## Density of states near the Fermi level and distance to the site's neighbours across point defects in crystals that contain germanium

For each of 11 point defects in crystals that contain germanium, the table shows the density of states near the Fermi level and distance to the site's neighbours. These are calculated values (PBE+D3(BJ), CP2K 2026.2).

| crystal | crystal structure | defect | DOS within 0.4 eV of the Fermi level (states/eV per atom) | mean distance to neighbours (Å) |
|---|---|---|---|---|
| Ge3Sn | P3m1 | Sb-doped, cell of 36 atoms | 0.15 | 2.78 |
| SiGeSn2 | Pmm2 | 25% Sb | 0.17 | 2.77 |
| Sr2Al2GaGe | Pmm2 | Pb-doped, cell of 24 atoms | 0.35 | 2.69 |
| GeSn | R-3m | 7.14% P | 0.12 | 2.59 |
| Rb2Zn3GeAs4 | C222 | 25% S | 0.17 | 2.53 |
| Ge2Sn | P-3m1 | P-doped, cell of 24 atoms | 0.14 | 2.51 |
| SnGeSiC | R3m | Sb-doped, cell of 28 atoms | 0.13 | 2.33 |
| Si2GeC | Cm | 25% N | 0.15 | 2.11 |
| Ge | diamond | C-doped, cell of 32 atoms | 0.05 | 2.10 |
| Si3GeC2 | P3m1 | As-doped, cell of 24 atoms | 0.20 | 2.09 |
| Si5Ge2C3 | I-4m2 | 16.7% N | 0.22 | 1.95 |

Sorting by density of states near the Fermi level leaves the distance to the site's neighbours scattered without a visible pattern.